None of the values below were measured. The Poisson's ratio and band gap of these 8 crystals that contain gallium were calculated with AM05 in SIESTA.

\begin{tabular}{lrrr}
\hline
crystal & structure & Poisson's ratio & band gap (eV) \\
\hline
LiGa & Fd-3m & 0.223 & 0.0 \\
GaAlSb2 & R3m & 0.249 & 0.4 \\
AlGaInAs3 & P3m1 & 0.262 & 0.3 \\
AlGaIn2As4 & P-42m & 0.267 & 0.2 \\
GaCu6Sb & Pmm2 & 0.335 & 0.0 \\
GaCuO2 & R-3m & 0.336 & 0.9 \\
LiGa2Pd & Heusler & 0.344 & 0.0 \\
LiGa2Pt & Heusler & 0.353 & 0.0 \\
\hline
\end{tabular}

In Poisson's ratio, GaCu6Sb and GaCuO2 hardly differ (0.335 and 0.336), yet the band gap of GaCu6Sb is 0.0 eV while that of GaCuO2 is 0.9 eV. Set side by side, the Poisson's ratios and band gaps in the table do not follow each other in any obvious way. The 3 crystals that contain lithium have a mean band gap of 0.0 eV, the others one of 0.4 eV.